Calculated band gaps for 8 crystals that contain oxygen. Method: LDA. Code: Quantum ESPRESSO. Note on geometry. Relaxed earlier with PBEsol, a different method. Mean atomic mass is not a calculated result. It follows from the formula.

| crystal | structure | band gap (eV) | mean atomic mass (u) |
|---|---|---|---|
| GePbB2O6 | R-3 | 3.60 | 39.7 |
| ScTaPb2O6 | Amm2 | 2.78 | 73.6 |
| Sr2CaMoO6 | I4/m | 2.28 | 40.7 |
| Rb2TaNbO6 | Pm | 2.03 | 54.1 |
| SiO2 | fluorite | 1.82 | 20.0 |
| InGaZnO4 | R3m | 1.19 | 44.8 |
| W2MoO9 | Cmmm | 0.24 | 50.6 |
| KLaNb2O6 | P4/mmm | 0.00 | 46.0 |

For band gap, GePbB2O6 is at the top with 3.60 eV and KLaNb2O6 at the bottom with 0.00 eV. In this table, band gap does not track mean atomic mass in any visible way.